The density of states near the Fermi level and mean nearest-neighbour distance below are computed values. We got them with HSE06 in the unnamed plane-wave code, for 8 crystals that contain niobium. The mean atomic mass isn't a calculated result. It follows straight from the formula.

| crystal | DOS within 0.2 eV of the Fermi level (states/eV per atom) | mean nearest-neighbour distance (Å) | mean atomic mass (u) |
|---|---|---|---|
| ZrNb2VN4 (P3m1) | 0.18 | 2.155 | 48.00 |
| NbW2CN2 (Cm) | 0.26 | 2.166 | 83.44 |
| TiNb2CN2 (I4/mmm) | 0.27 | 2.110 | 45.62 |
| Nb2CuSi2 (Immm) | 0.35 | 2.454 | 61.11 |
| Nb5Se4 (I4/m) | 0.38 | 2.615 | 86.71 |
| Ti5NbC3 (P31m) | 0.53 | 2.105 | 40.92 |
| Nb2Co3Mo (R-3m) | 0.54 | 2.531 | 76.43 |
| Nb2W (I4/mmm) | 0.86 | 2.778 | 123.22 |

The mean nearest-neighbour distance runs from 2.105 Å for Ti5NbC3 up to 2.778 Å for Nb2W. Put the mean atomic mass next to the mean nearest-neighbour distance. Mostly, when one goes up, so does the other. Here's an exception. The mean atomic mass of NbW2CN2, 83.44 u, is higher than the 61.11 u of Nb2CuSi2. Even so, the mean nearest-neighbour distance of NbW2CN2 is smaller: 2.166 Å, where Nb2CuSi2 has 2.454 Å.